The 18 point defects in crystals that contain carbon in the following table were each treated with PBE in Quantum ESPRESSO 7.5, and the table shows the calculated change in volume per atom, distance to the site's neighbours and density of states near the Fermi level.

```
crystal     crystal structure                                             defect  change in volume (%)  mean distance to neighbours (Å)  DOS within 0.4 eV of the Fermi level (states/eV per atom)
Zr2Hf2CN3                R-3m                                            16.7% O                   0.3                            2.372                                                       0.30
Ti3CN2                  P-3m1                                           8.33% Hf                   2.2                            2.207                                                       0.37
Si2C                     C2/m                                           12.5% As                   2.6                            2.161                                                       0.22
Ti2CN                I4_1/amd                                              25% B                   1.3                            2.178                                                       0.29
GeSn2C                    R3m                                              25% P                  -0.5                            2.600                                                       0.22
RbC8                   P6/mmm                                            4.17% N                  -0.9                            1.427                                                       0.21
HfTaNb2C4                Cmmm                                            12.5% O                   0.2                            2.353                                                       0.30
Si3C                     C2/m                                            12.5% B                   0.3                            1.689                                                       0.10
TaVC2                    R-3m                                             25% Mo                   1.7                            2.175                                                       0.42
Ti5CN4                   R-3m                                              25% O                   1.0                            2.212                                                       0.45
Ti2Ta2NbC5                R3m                                             25% Hf                   1.2                            2.281                                                       0.28
Si6GeC                   P3m1                         Sb-doped, cell of 32 atoms                   2.5                            2.564                                                       0.12
Zr4C3N                   R-3m                                             25% Hf                  -0.9                            2.336                                                       0.17
ZrHfCN                    R3m                         Sn-doped, cell of 28 atoms                   0.7                            2.353                                                       0.26
VInC2                    P3m1                                              25% N                  -1.9                            1.883                                                       0.47
Hf4C3N                   R-3m                                             25% Zr                   0.9                            2.354                                                       0.15
Zr2SnC               P6_3/mmc                                           12.5% Ge                  -0.9                            3.213                                                       0.36
TaNbCN                   P3m1  11.1% O, −0.5% biaxial strain in the (0001) plane                   0.4                            2.288                                                       0.38
```

The density of states near the Fermi level ranges from 0.10 states/eV per atom for Si3C with 12.5% B to 0.47 states/eV per atom for VInC2 with 25% N. No clear trend links the density of states near the Fermi level to the distance to the site's neighbours in these results. Of the crystals in the table, 3 contain silicon. Their mean density of states near the Fermi level is 0.15 states/eV per atom, whereas that of the rest is 0.31 states/eV per atom.